### Calculated minimum direct gaps for crystals that contain selenium

Here you find calculated minimum direct gaps for 6 crystals that contain selenium. The method is PBE+D3(BJ), and the program is VASP. Before these calculations, the structures were relaxed with a different method, LDA. No calculation is needed for the mean atomic mass. The formula gives it.

| crystal | mean atomic mass (u) | minimum direct gap (eV) |
|---|---|---|
| TlBiTeSe (R3m) | 155.0 | 0.2 |
| GaCuSe2 (I-42d) | 72.8 | 0.3 |
| Rb5SeCl3 (P-62m) | 68.1 | 0.7 |
| K5SeCl3 (P-62m) | 42.3 | 0.8 |
| Cs5SeCl3 (P-62m) | 94.4 | 1.0 |
| Na2H2SeO (Pm) | 23.8 | 2.7 |

Of all crystals in the table, Na2H2SeO has the largest minimum direct gap (2.7 eV). TlBiTeSe has the smallest minimum direct gap (0.2 eV). Crystals with a higher mean atomic mass tend to have a smaller minimum direct gap. Take Cs5SeCl3 and Rb5SeCl3. The mean atomic mass of Cs5SeCl3 is higher (94.4 u vs. 68.1 u), but its minimum direct gap is larger (1.0 eV vs. 0.7 eV). This goes against the trend. Going down a group gives this series: K5SeCl3 0.8 eV, Rb5SeCl3 0.7 eV, Cs5SeCl3 1.0 eV. The minimum direct gap shows no steady rise or fall.